Calculated effective electron mass, band gap, density and effective hole mass of crystals that contain gallium

Calculations with r2SCAN in VASP provided the effective electron mass, band gap, density and effective hole mass of the 17 crystals that contain gallium in the table.

| crystal | electron mass (mₑ) | band gap (eV) | density (g/cm³) | hole mass (mₑ) |
|---|---|---|---|---|
| Ga2CdS4 (Ama2) | 0.248 | 1.4 | 3.931 | 0.6 |
| Al5GaSb2As4 (Pmm2) | 0.351 | 1.3 | 4.159 | 0.2 |
| Al5Ga3In4As6P6 (P1) | 0.171 | 1.1 | 4.276 | 0.3 |
| AlGaB2N4 (R3m) | 0.414 | 3.2 | 4.310 | 0.6 |
| GaCuS2 (I-42d) | 0.172 | 1.3 | 4.408 | 0.5 |
| Zn2GaAgS4 (Pmn2_1) | 0.190 | 2.2 | 4.418 | 0.5 |
| Ga2GeS (I-42d) | 0.083 | 1.1 | 4.592 | 0.3 |
| Al2Ga2InAs5 (R3m) | 0.071 | 0.7 | 4.743 | 0.2 |
| AlGaTlP3 (P3m1) | 0.103 | 0.9 | 4.843 | 0.2 |
| AlGaIn6Se8 (Amm2) | 0.436 | 0.6 | 5.199 | 0.4 |
| Zn6Al3GaO12 (Cm) | 0.291 | 2.1 | 5.202 | 1.3 |
| Ga4CdSb4S (R3m) | 0.039 | 0.4 | 5.356 | 0.1 |
| Ga2InAs3 (I-4m2) | 0.031 | 0.5 | 5.390 | 0.1 |
| MgZnGa4O8 (F-43m) | 0.278 | 3.5 | 5.666 | 2.4 |
| YGaN2 (C2/m) | 0.441 | 2.0 | 6.218 | 0.6 |
| GaAuS2 (R-3m) | 0.265 | 1.0 | 6.820 | 0.6 |
| YGa3InN5 (Imm2) | 0.366 | 1.2 | 7.168 | 0.5 |

The highest density in the table is found for YGa3InN5, with 7.168 g/cm³. The lowest density is that of Ga2CdS4, with 3.931 g/cm³. In this set of crystals, the band gap does not follow the density in any clear way. The 3 crystals that contain nitrogen have a mean density of 5.899 g/cm³, compared with 4.929 g/cm³ for the others.